Using SevenNet 0.13.0 and SevenNet-l3i5, I worked out the shear modulus, Debye temperature and maximum zone-centre phonon frequency without LO shift of 9 crystals that contain niobium. The results are gathered in the table. Calculations like these cannot tell us whether all of these crystals can actually be made, and some of them exist only on paper.

```
crystal           shear modulus (GPa)  elastic Debye temperature (K)  max. phonon at Γ, no LO shift (cm⁻¹)
TaNbAl2O8 (Cm)                   71.8                         539.33                                   918
ZrHfNbN3 (I4mm)                 106.1                         489.30                                   533
Ti3NbO8 (C222)                   35.1                         426.28                                   659
Zr3NbO8 (Amm2)                   46.7                         417.05                                   634
NbIr2RuO8 (Imm2)                 65.4                         411.12                                   721
Hf2TiNbO8 (Cm)                   41.3                         358.58                                   742
NbW2Mo2 (Cm)                     60.7                         283.98                                   210
NbSi2Ge4Pb (Pm)                  18.7                         208.87                                   354
Ta3Nb (Cmmm)                     16.7                         138.64                                   174
```

Of all the crystals in the table, ZrHfNbN3 has the highest shear modulus, 106.1 GPa. The lowest shear modulus, 16.7 GPa, belongs to Ta3Nb. I see a general tendency for the shear modulus to be higher when the Debye temperature is higher. It is a tendency, not a law. Ti3NbO8 and NbW2Mo2 break the pattern. With 426.28 K, Ti3NbO8 has the higher Debye temperature (against 283.98 K for NbW2Mo2), while its shear modulus of 35.1 GPa is lower than the 60.7 GPa of NbW2Mo2.